### Mean nearest-neighbour distance and formation energy across a set of crystals that contain phosphorus

This section collects the mean nearest-neighbour distance and formation energy of 10 crystals that contain phosphorus. Every value was obtained from PET-OMat-S calculations carried out in UPET.

\begin{tabular}{lrr}
\hline
crystal & mean nearest-neighbour distance (Å) & formation energy (eV/atom) \\
\hline
Na6BiP (P-6m2) & 2.98 & -0.333 \\
AlGaIn2P4 (R3m) & 2.43 & -0.348 \\
CeFe4P12 (Im-3) & 2.28 & -0.663 \\
Lu2BiP (R-3m) & 2.87 & -1.107 \\
CoP (rock salt) & 2.31 & -0.072 \\
B3PN2 (Imm2) & 1.65 & -0.562 \\
Cd4P6ICl (C2) & 2.45 & -0.331 \\
Ga4As2PN (R3m) & 2.27 & -0.184 \\
Ag3Bi2PS6 (P-3m1) & 2.73 & -0.086 \\
Ca2PCl (R-3m) & 2.89 & -1.745 \\
\hline
\end{tabular}

The formation energy and the mean nearest-neighbour distance do not appear to be related in any consistent way for these crystals. The formation energy ranges from -1.745 eV/atom for Ca2PCl to -0.072 eV/atom for CoP.